Table of minimum optical phonon frequency, density, elastic constant C13 and transverse speed of sound: crystals that contain gold

The table lists the minimum optical phonon frequency, density, elastic constant C13 and transverse speed of sound of 19 crystals that contain gold, calculated with PET-OMAD-S in UPET.

```
crystal    structure  min. optical phonon at Γ (cm⁻¹)  density (g/cm³)  C13 (GPa)  transverse speed of sound (km/s)
AuPdSnSb        P3m1                             66.1            10.63       76.2                              1.59
AlAuTe2         R-3m                             51.1             8.46       70.0                              1.70
SrCuAuGe2      I-4m2                             20.4             8.40       56.1                              1.51
InCu2Au        P-3m1                             58.8            11.60       99.8                              1.44
InAuTe2          R3m                             21.9             7.15       27.4                              1.28
LuAu2         I4/mmm                             81.6            16.19       80.5                              1.61
InAuPd2        P-3m1                             66.3            13.05      127.8                              1.65
AuPd4           R-3m                             46.5            13.77      143.4                              1.64
InAuP2           R3m                             39.4             6.81       65.6                              1.31
InCuAu2Sb       P3m1                             43.5            11.69       67.7                              0.95
InAg9AuSn       P4mm                             45.7            11.07       92.5                              1.61
AuSn       NiAs type                             48.7            11.65       63.2                              1.49
AlAgAu           R3m                             64.3            11.18       99.9                              1.47
InAg3Au          R3m                             43.0            11.83       84.3                              1.60
InCuAu2Sn       P3m1                             50.6            11.85       63.9                              1.09
CuAuPdSn2       P3m1                             23.6            10.78       75.2                              1.30
Zr4AgAu       P4/mmm                             58.5             9.03      107.8                              1.77
CuAgAu          I4mm                             86.8            13.60      124.0                              1.70
In3Au2Sn         R3m                             27.1            10.04       59.7                              1.10
```

Crystals with a higher elastic constant C13 mostly have a higher transverse speed of sound as well. AlAgAu and AlAuTe2 run against this tendency: AlAgAu has the higher elastic constant C13 (99.9 GPa against 70.0 GPa), yet its transverse speed of sound is lower, 1.47 km/s against 1.70 km/s. The highest transverse speed of sound in the table belongs to Zr4AgAu, at 1.77 km/s, and the lowest to InCuAu2Sb, at 0.95 km/s. Of the crystals listed, 9 contain indium. Their mean transverse speed of sound is 1.34 km/s, while that of the others is 1.58 km/s. AuSn and InCuAu2Sn have nearly the same elastic constant C13, 63.2 GPa and 63.9 GPa, but clearly different transverse speeds of sound: 1.49 km/s and 1.09 km/s.